# Crystals that contain molybdenum: formation energies

I ran PBE calculations in Quantum ESPRESSO 7.5 on 12 crystals that contain molybdenum, and the table below collects their formation energies. I took the mean atomic mass from the formula, not from the calculations.

| crystal | mean atomic mass (u) | formation energy (eV/atom) |
|---|---|---|
| W3Mo (Ama2) | 161.9 | 0.084 |
| TaMo3 (P4/mmm) | 117.2 | -0.124 |
| MoSb2 (Pnnm) | 113.2 | 0.200 |
| WMoC (P2_12_12) | 97.3 | -0.134 |
| WMoSi2Ge2 (C2/m) | 80.2 | -0.191 |
| Ni4Mo (I4/m) | 66.1 | -0.093 |
| Mo3N2 (R-3m) | 63.2 | -0.097 |
| HfMo5CN5 (P3m1) | 61.7 | -0.491 |
| VNiMo2Si2 (Pmma) | 59.6 | -0.349 |
| NbMo3N4 (P-6m2) | 54.6 | -0.567 |
| Al2Mo (Cmmm) | 50.0 | -0.170 |
| Ti3Mo3CN5 (P3m1) | 42.8 | -0.889 |

Where the mean atomic mass is higher, the formation energy is usually higher too. HfMo5CN5 and Al2Mo do not fit the tendency. With 61.7 u against 50.0 u, HfMo5CN5 has the higher mean atomic mass, while its formation energy of -0.491 eV/atom is lower than the -0.170 eV/atom of Al2Mo. Of all entries, MoSb2 shows the highest formation energy, 0.200 eV/atom. At the other end is Ti3Mo3CN5, with -0.889 eV/atom. The 4 crystals that contain nitrogen have a mean formation energy of -0.511 eV/atom. The others average -0.097 eV/atom.